**Calculated band gap, ionisation energy and electron affinity for films that contain indium**

Using RPBE in Quantum ESPRESSO 7.5, the band gap, ionisation energy and electron affinity were calculated for 6 films that contain indium, and the results are tabulated below. The crystal structures had been relaxed beforehand with PBE.

```
crystal            crystal structure                    film  band gap (eV)  ionisation energy (eV)  electron affinity (eV)
InN(10-10)                  wurtzite                  12.4 Å           0.25                    4.98                   4.732
In3SbAsP(100)                   Imm2                  11.1 Å           0.49                    4.57                   4.078
InAs(110)                zinc blende                  13.1 Å           0.55                    4.78                   4.233
InBP2(11-20)                     R3m                   7.4 Å           0.64                    4.90                   4.267
Lu2YSc3In3N9(010)                  –  7 Å, Lu at the surface           1.25                    3.89                   2.639
YScInN3(010)                       –   7 Å, Y at the surface           1.26                    3.73                   2.473
```

Without exception, ranking the crystals by ionisation energy gives the same sequence as ranking them by electron affinity. Crystals that contain nitrogen (3 in the table) average 3.281 eV in electron affinity, and the rest 4.193 eV. The electron affinity of InN(10-10) is the largest in the table, at 4.732 eV, and that of YScInN3(010) the smallest, at 2.473 eV.